Crystals that contain gallium: volume per atom and density of states near the Fermi level

Table below has 12 crystals that contain gallium. Columns: volume per atom and density of states near the Fermi level. All values calculated with PBEsol in the unnamed code.

```
crystal,volume per atom (Å³),DOS within 0.2 eV of the Fermi level (states/eV per atom)
MnGaNi2 (I4/mmm),11.6,0.45
Ga4AsN3 (P3m1),13.7,0.15
Ga3AsN2 (P3m1),14.7,0.14
NbGa6W2 (C222),15.4,0.63
TiGa2 (I4/mmm),15.8,0.54
AlGa3As2N2 (Cmm2),16.2,0.16
Ga4Ag3 (I4/mmm),17.0,0.28
GaIn3S4 (Cmmm),21.1,0.35
Mg6GaSb (Pmm2),21.6,0.41
GaSbP2 (P3m1),23.9,0.37
CaGa (Cmcm),24.8,0.49
GaInSb2 (R3m),31.6,0.03
```

Checked volume per atom against density of states near the Fermi level. No clear relation in this set. Largest value of volume per atom is for GaInSb2 (31.6 Å³). Smallest is for MnGaNi2 (11.6 Å³).